# Crystals that contain gallium: elastic constant C11, transverse speed of sound, shear modulus and elastic constant C12

The elastic constant C11, transverse speed of sound, shear modulus and elastic constant C12 shown for these 8 crystals that contain gallium come from PBE+rVV10L calculations run in VASP 6.6.1.

| crystal | structure | C11 (GPa) | transverse speed of sound (km/s) | shear modulus (GPa) | C12 (GPa) |
|---|---|---|---|---|---|
| Sc3GaC | Pm-3m | 237.9 | 4.674 | 88.03 | 36.12 |
| GaP | zinc blende | 127.3 | 3.551 | 51.15 | 55.61 |
| GaSb | zinc blende | 73.8 | 2.284 | 28.09 | 34.19 |
| GaAs | zinc blende | 101.6 | 2.809 | 40.46 | 44.95 |
| Ga2AsP | P-4m2 | 141.7 | 3.142 | 45.81 | 23.84 |
| Sc3GaGe | Pm-3m | 173.5 | 3.204 | 37.83 | 2.55 |
| GaN | zinc blende | 255.9 | 4.151 | 102.75 | 135.68 |
| Sc3GaSi | Pm-3m | 173.8 | 3.553 | 40.16 | 3.99 |

At 4.674 km/s, the transverse speed of sound of Sc3GaC is the highest in the table. That of GaSb, at 2.284 km/s, is the lowest. Where the transverse speed of sound is higher, the elastic constant C11 is usually higher as well. Sc3GaC runs against this: its transverse speed of sound is higher than that of GaN (4.674 km/s against 4.151 km/s), yet its elastic constant C11 is lower (237.9 GPa against 255.9 GPa).